This table covers 11 lithium-doped crystals. For each crystal it gives distance to the site's neighbours and change in volume per atom, as calculated with LDA in VASP.

```
crystal     crystal structure                                                                defect  mean distance to neighbours (Å)  change in volume (%)
Nb                        bcc                                            Li-doped, cell of 32 atoms                           2.7833                -0.676
NaGe3P3                Pmc2_1                                            Li-doped, cell of 28 atoms                           2.8522                -2.603
Al4Ni2AgRu             P4/mmm                                            Li-doped, cell of 32 atoms                           2.5290                -1.150
Hg2TeS                    R3m                                            Li-doped, cell of 28 atoms                           2.5678                -2.027
MgAg2                    Immm                                            Li-doped, cell of 27 atoms                           2.8332                -0.632
Mg2ZnO3                 P-3m1  Li-doped, +1.2% biaxial strain in the (0001) plane, cell of 24 atoms                           2.1489                -0.373
MgZn2O3                    Cm                                            Li-doped, cell of 36 atoms                           1.9523                -0.919
Al2Cu                  I4/mcm                                            Li-doped, cell of 24 atoms                           2.5281                 0.530
BaMg14Ga                 Amm2                                            Li-doped, cell of 32 atoms                           3.1529                -0.518
PdPt                     R-3m                                            Li-doped, cell of 32 atoms                           2.6946                -0.632
ZnAl2O4                spinel                                            Li-doped, cell of 28 atoms                           1.9248                -0.800
```

At 0.530 %, Li-doped Al2Cu has the largest change in volume per atom in the table. At the other end stands Li-doped NaGe3P3, with -2.603 %. No clear link between the change in volume per atom and the distance to the site's neighbours appears in these data.